The following table gives calculated band gaps for 9 crystals that contain germanium. The calculations used HSE06 as implemented in the unnamed plane-wave code. All structures had been relaxed with rVV10 prior to the calculations reported here. The column for mean atomic mass reflects only the formula of each crystal, not any calculated property.

| crystal | mean atomic mass (u) | band gap (eV) |
|---|---|---|
| Ge2As2Te5 (P-3m1) | 103.7 | 0.5 |
| Sc3GeSbS7 (P3m1) | 46.1 | 1.7 |
| GeO (Cmce) | 44.3 | 2.7 |
| Ga2GeTe4 (R-3m) | 103.2 | 0.0 |
| GeSe (rock salt) | 75.8 | 0.4 |
| ZnGeO2 (Pmma) | 42.5 | 1.0 |
| GeSe (NiAs type) | 75.8 | 0.0 |
| GeO (P4/nmm) | 44.3 | 1.9 |
| Ge2Te (P2_1/m) | 91.0 | 0.0 |

Of the entries, 3 contain oxygen. Their band gap averages 1.9 eV, against 0.4 eV for the others. As the band gap increases, the mean atomic mass tends to decrease. Ge2As2Te5 has a larger band gap than GeSe (NiAs type) (0.5 eV against 0.0 eV), yet its mean atomic mass is higher, at 103.7 u against 75.8 u.